For 11 crystals of space group P-6m2 that contain carbon, the formation energy, density and mean nearest-neighbour distance below were calculated with PBEsol in GPAW. The column for mean atomic mass is derived from the formula alone.

| crystal | mean atomic mass (u) | formation energy (eV/atom) | density (g/cm³) | mean nearest-neighbour distance (Å) |
|---|---|---|---|---|
| Na6TeC | 34.69 | 0.21 | 2.312 | 2.689 |
| BaNa4CS | 39.05 | 0.15 | 2.589 | 2.731 |
| Sr2Ag2TeC | 88.43 | 0.03 | 6.143 | 2.724 |
| Ca2Y2Bi2C | 98.28 | -0.36 | 5.578 | 2.763 |
| TiTa8AlC6 | 99.66 | -0.59 | 12.939 | 2.275 |
| Ti4ZnPbC2 | 61.01 | -0.62 | 7.087 | 2.314 |
| ScZrInC | 65.75 | -0.69 | 6.114 | 2.492 |
| Ti4ZnSnC2 | 49.95 | -0.70 | 5.933 | 2.301 |
| Ti4ZnSiC2 | 38.62 | -0.73 | 4.930 | 2.257 |
| Ti4ZnGeC2 | 44.19 | -0.74 | 5.550 | 2.266 |
| Ta2NbCN2 | 82.47 | -1.01 | 12.646 | 2.215 |

Mean nearest-neighbour distance and formation energy mostly rise together here. Ca2Y2Bi2C runs against this: its mean nearest-neighbour distance is larger than that of Na6TeC (2.763 Å against 2.689 Å), but its formation energy is lower (-0.36 eV/atom against 0.21 eV/atom). The mean nearest-neighbour distance ranges from 2.215 Å for Ta2NbCN2 to 2.763 Å for Ca2Y2Bi2C.

These results do not establish that each crystal can be made, and some of them exist only on paper.